Results of a calculation of density of states near the Fermi level, volume per atom and density for crystals that contain cadmium

We calculated the density of states near the Fermi level, volume per atom and density of 8 crystals that contain cadmium with r2SCAN as implemented in GPAW, and the table that follows reports the values obtained.

```json
[
  {"crystal": "Cd3GeS4", "structure": "R3m", "DOS within 0.2 eV of the Fermi level (states/eV per atom)": 0.07, "volume per atom (Å³)": 20.40, "density (g/cm³)": 5.5},
  {"crystal": "LiCd", "structure": "CsCl type", "DOS within 0.2 eV of the Fermi level (states/eV per atom)": 0.29, "volume per atom (Å³)": 17.80, "density (g/cm³)": 5.6},
  {"crystal": "CdCu2SiSeO3", "structure": "Cm", "DOS within 0.2 eV of the Fermi level (states/eV per atom)": 0.14, "volume per atom (Å³)": 14.02, "density (g/cm³)": 5.8},
  {"crystal": "Mg2CdPb", "structure": "F-43m", "DOS within 0.2 eV of the Fermi level (states/eV per atom)": 0.37, "volume per atom (Å³)": 24.39, "density (g/cm³)": 6.3},
  {"crystal": "KNbCdWO6", "structure": "F-43m", "DOS within 0.2 eV of the Fermi level (states/eV per atom)": 0.28, "volume per atom (Å³)": 12.36, "density (g/cm³)": 7.0},
  {"crystal": "GaCd", "structure": "Pnma", "DOS within 0.2 eV of the Fermi level (states/eV per atom)": 0.33, "volume per atom (Å³)": 20.88, "density (g/cm³)": 7.2},
  {"crystal": "AlCd7", "structure": "P4/mmm", "DOS within 0.2 eV of the Fermi level (states/eV per atom)": 0.33, "volume per atom (Å³)": 21.02, "density (g/cm³)": 8.0},
  {"crystal": "CdCu", "structure": "P4/mmm", "DOS within 0.2 eV of the Fermi level (states/eV per atom)": 0.25, "volume per atom (Å³)": 15.69, "density (g/cm³)": 9.3}
]
```

The density of states near the Fermi level spans a range from 0.07 states/eV per atom for Cd3GeS4 up to 0.37 states/eV per atom for Mg2CdPb. The volume per atom and the density of states near the Fermi level broadly rise together: crystals whose volume per atom is larger usually also have a higher density of states near the Fermi level. An exception to the trend appears when Cd3GeS4 is compared with KNbCdWO6. The volume per atom of Cd3GeS4, 20.40 Å³, is larger than that of KNbCdWO6, 12.36 Å³, and still its density of states near the Fermi level is lower, 0.07 states/eV per atom against 0.28 states/eV per atom.